Using VASP at the revPBE level, we have calculated the minimum direct gaps of 7 crystals that contain boron. The results are collected in the table below. All structures had been optimised with PBE before the present calculations. Values of the mean atomic mass are derived from the formula rather than from the calculations.

```
crystal           mean atomic mass (u)  minimum direct gap (eV)
Al3In2BN6 (P3m1)                 33.79                     0.27
Y2GaBN4 (Cm)                     39.30                     0.64
Y2Al3BN6 (P3m1)                  29.47                     2.16
Sc2Al3BN6 (P3m1)                 22.14                     2.53
YAl4BN6 (P3m1)                   24.31                     2.78
Al3Ga2BN6 (P3m1)                 26.27                     2.85
Al2GaBN4 (Cm)                    23.82                     3.11
```

On the whole, the data show an inverse tendency, with a smaller minimum direct gap mostly found alongside a higher mean atomic mass. Comparing Al3Ga2BN6 with Sc2Al3BN6 illustrates a departure from the trend. With a mean atomic mass of 26.27 u against 22.14 u, Al3Ga2BN6 might be expected to follow the pattern, yet its minimum direct gap of 2.85 eV is larger than the 2.53 eV found for Sc2Al3BN6. Values of the minimum direct gap range from 0.27 eV for Al3In2BN6 to 3.11 eV for Al2GaBN4.